Using the unnamed code at the r2SCAN level, we obtain the lattice parameter a, density of states near the Fermi level and lattice parameter b for 6 crystals of space group Pmmm that contain germanium. The table below summarizes them.

\begin{tabular}{lrrr}
\hline
crystal & a (Å) & DOS within 0.2 eV of the Fermi level (states/eV per atom) & b (Å) \\
\hline
Hf2TaNbGe4 & 3.77 & 0.46 & 4.899 \\
Ta4Si3Ge & 3.56 & 0.41 & 4.712 \\
Ti3VSi2Ge2 & 3.58 & 0.58 & 4.435 \\
HfWSiGe & 3.41 & 0.52 & 4.046 \\
Ti2SiGe & 3.65 & 0.53 & 3.778 \\
TiTaGe2 & 3.37 & 0.69 & 3.403 \\
\hline
\end{tabular}

A larger lattice parameter b tends to go with a lower density of states near the Fermi level in this table. Hf2TaNbGe4 and Ta4Si3Ge depart from the trend. With a lattice parameter b of 4.899 Å, Hf2TaNbGe4 exceeds Ta4Si3Ge (4.712 Å), yet the density of states near the Fermi level of Hf2TaNbGe4, 0.46 states/eV per atom, is higher than that of Ta4Si3Ge, 0.41 states/eV per atom.

The density of states near the Fermi level spans a range from 0.41 states/eV per atom for Ta4Si3Ge to 0.69 states/eV per atom for TiTaGe2. The mean density of states near the Fermi level is 0.60 states/eV per atom among the 3 crystals that contain titanium and 0.46 states/eV per atom among the others.